# Calculated density of states near the Fermi level and mean nearest-neighbour distance for crystals that contain titanium

The table below lists the density of states near the Fermi level and mean nearest-neighbour distance of 9 crystals that contain titanium, which I calculated with SCAN in VASP.

| crystal | DOS within 0.2 eV of the Fermi level (states/eV per atom) | mean nearest-neighbour distance (Å) |
|---|---|---|
| TiNbGa2 (Pmmm) | 0.442 | 2.7808 |
| TiAl6Mo (Cmmm) | 0.215 | 2.6751 |
| Ti3Au (Pm-3n) | 0.866 | 2.5989 |
| TiTa2N (P4/nmm) | 0.561 | 2.2135 |
| HfTiN2 (P4/mmm) | 0.390 | 2.1891 |
| HfTi2N3 (P-3m1) | 0.346 | 2.1537 |
| Ti3VCN3 (Amm2) | 0.411 | 2.0911 |
| TiVMoN3 (P3m1) | 0.486 | 2.0821 |
| TiO (C2/m) | 0.239 | 2.0398 |

Within this table, the density of states near the Fermi level does not follow the mean nearest-neighbour distance in either direction.